Calculated formation energy and mean nearest-neighbour distance of crystals that contain niobium

For 15 crystals that contain niobium, the formation energy and mean nearest-neighbour distance below were calculated with PET-MAD-S 1.6 using UPET 0.3.1. Unlike the other columns, the mean atomic mass comes from the formula alone.

| crystal | structure | formation energy (eV/atom) | mean nearest-neighbour distance (Å) | mean atomic mass (u) |
|---|---|---|---|---|
| TaNbPd2 | Pccm | -0.3569 | 2.6983 | 121.7 |
| TaNb3Bi2As2 | Cm | -0.2205 | 2.6758 | 128.4 |
| NbWC2 | P4/mmm | -0.2146 | 2.2085 | 75.2 |
| ZrTiNb4Si12 | P2 | -0.5248 | 2.5556 | 47.1 |
| Zr2TaNb2N5 | R3m | -1.4574 | 2.2163 | 61.9 |
| Nb3CN2 | P-3m1 | -1.0011 | 2.2047 | 53.1 |
| Nb2WMo2 | R-3m | -0.0394 | 2.7576 | 112.3 |
| HfNb2WN4 | Pmm2 | -1.1799 | 2.1835 | 75.5 |
| NbAu3 | P4/mmm | -0.1113 | 2.8851 | 171.0 |
| NbN | wurtzite | -0.9234 | 1.9810 | 53.5 |
| NbTlSn2 | P6_3mc | 0.3127 | 3.0490 | 133.7 |
| NbTlSi2 | P6_3mc | 0.3120 | 2.5857 | 88.4 |
| NbW3 | Ama2 | 0.0738 | 2.6240 | 161.1 |
| TaNbGe4 | P2 | -0.2615 | 2.6586 | 94.1 |
| LaNbSi2 | Pmn2_1 | -0.6179 | 2.6399 | 72.0 |

Of these crystals, NbTlSn2 has the largest mean nearest-neighbour distance, at 3.0490 Å, and NbN the smallest mean nearest-neighbour distance, at 1.9810 Å. Where the mean atomic mass is higher, the mean nearest-neighbour distance is mostly larger as well.

HfNb2WN4 is an exception: its mean atomic mass is higher than that of ZrTiNb4Si12 (75.5 u against 47.1 u), yet its mean nearest-neighbour distance is smaller (2.1835 Å against 2.5556 Å). NbW3 is also an exception: its mean atomic mass is higher than that of Nb2WMo2 (161.1 u against 112.3 u), yet its mean nearest-neighbour distance, 2.6240 Å, is smaller than the 2.7576 Å of Nb2WMo2.